Band gap, ionisation energy and surface energy for a set of films that contain phosphorus

All the values in the table below come from calculations, not measurements: PBEsol in GPAW was used to work out the band gap, ionisation energy and surface energy of 12 films that contain phosphorus.

| crystal | crystal structure | film | band gap (eV) | ionisation energy (eV) | surface energy (J/m²) |
|---|---|---|---|---|---|
| In2PN(11-20) | P3m1 | 9.5 Å | 0.32 | 5.1 | 0.451 |
| AlTlAsP(11-20) | P3m1 | 10.3 Å | 0.63 | 5.0 | 0.430 |
| ScP(110) | rock salt | 3.7 Å | 0.66 | 4.7 | 1.472 |
| AlIn2P3(100) | I-4m2 | 8.1 Å | 1.19 | 5.4 | 0.776 |
| Al2SbP(11-20) | P3m1 | 8.2 Å | 1.22 | 5.1 | 0.556 |
| AlInAsP(11-20) | R3m | 8.1 Å | 1.24 | 5.3 | 0.642 |
| ZnP2(001) | P4_12_12 | 9.2 Å | 1.36 | 5.1 | 0.615 |
| Cd2PCl(11-20) | R3m | 6.5 Å | 1.49 | 5.5 | 0.266 |
| MgZnPI(11-20) | P3m1 | 8.5 Å | 1.58 | 5.6 | 0.300 |
| Al2AsP(100) | Pmn2_1 | 9.8 Å | 1.63 | 5.6 | 0.804 |
| BPS4(100) | I-4 | 13.2 Å | 2.18 | 5.6 | 0.590 |
| Al2PN(11-20) | R3m | 3.4 Å | 2.66 | 5.9 | 0.540 |

As a rule, crystals with a higher ionisation energy also have a larger band gap, though there are exceptions. Compare AlIn2P3(100) with ZnP2(001). Although AlIn2P3(100) has the higher ionisation energy of the two (5.4 eV and 5.1 eV), its band gap of 1.19 eV is smaller than the 1.36 eV of ZnP2(001). The ionisation energy ranges from 4.7 eV for ScP(110) up to 5.9 eV for Al2PN(11-20).